Crystals of space group C2/c compared by band gap and volume per atom

For 12 crystals of space group C2/c, the band gap and volume per atom were calculated with PBE using SIESTA 5.4.2, and the results are collected below.

```
crystal  band gap (eV)  volume per atom (Å³)
Li2CO3            4.92                  10.1
SbPO5             2.07                  13.0
TaPO5             3.50                  13.1
Nb2O2F3           0.00                  13.1
TaAsO5            3.04                  14.2
SbAsO5            1.54                  14.2
Y2ZrO5            4.18                  14.5
AuPt3             0.00                  16.2
TiTa2W            0.00                  17.3
CaNiCl5           0.00                  22.2
CaVCl5            0.00                  24.7
K3Bi2             0.00                  42.7
```

- The volume per atom ranges from 10.1 Å³ for Li2CO3 up to 42.7 Å³ for K3Bi2.
- In general, where the volume per atom is larger, the band gap is smaller, with some exceptions.
- It does not hold for Y2ZrO5 and Nb2O2F3. Here the crystal with the larger volume per atom, Y2ZrO5 (14.5 Å³ against 13.1 Å³), is also the one whose band gap is larger (4.18 eV against 0.00 eV).
- On average, the volume per atom comes to 13.2 Å³ for the 7 crystals that contain oxygen and to 24.6 Å³ for the remaining ones.